## Surface energy, mean nearest-neighbour distance and ionisation energy in films that contain oxygen, calculated values

Values of surface energy, mean nearest-neighbour distance and ionisation energy for 11 films that contain oxygen. They were calculated in Quantum ESPRESSO with PBEsol.

```
crystal           crystal structure    film  surface energy (J/m²)  mean nearest-neighbour distance (Å)  ionisation energy (eV)
BaSrZrTiO6(100)                 I-4  11.4 Å                  1.097                                 2.06                   6.062
LiAlO2(11-20)                  R-3m   5.6 Å                  2.099                                 1.85                   5.942
MgSnO3(11-20)                   R-3  10.6 Å                  1.615                                 2.02                   6.812
ZnSnO3(0001)                    R-3   4.7 Å                  0.442                                 1.93                   6.787
PbSO3(001)                     Pnma   6.8 Å                  0.221                                 1.73                   6.135
AlInCu2O4(10-10)              P-3m1   8.0 Å                  0.637                                 1.88                   4.898
BeO(10-10)                 wurtzite  18.7 Å                  1.524                                 1.62                   7.131
Ga2O3(0001)                    R-3c  13.4 Å                  1.105                                 1.90                   6.930
TaNbO5(100)                  Pmn2_1   7.7 Å                  0.685                                 1.86                   6.535
HfSO(001)                     P2_13  11.3 Å                  1.655                                 2.16                   5.055
LiSiNO(100)                  Pca2_1  13.0 Å                  1.677                                 1.70                   6.040
```

- Ionisation energy ranges from 4.898 eV for AlInCu2O4(10-10) to 7.131 eV for BeO(10-10).
- In this table, mean nearest-neighbour distance and ionisation energy show no clear relation.
- Compare AlInCu2O4(10-10) with Ga2O3(0001). Mean nearest-neighbour distance: 1.88 Å and 1.90 Å, nearly the same. Ionisation energy: 4.898 eV and 6.930 eV, clearly different.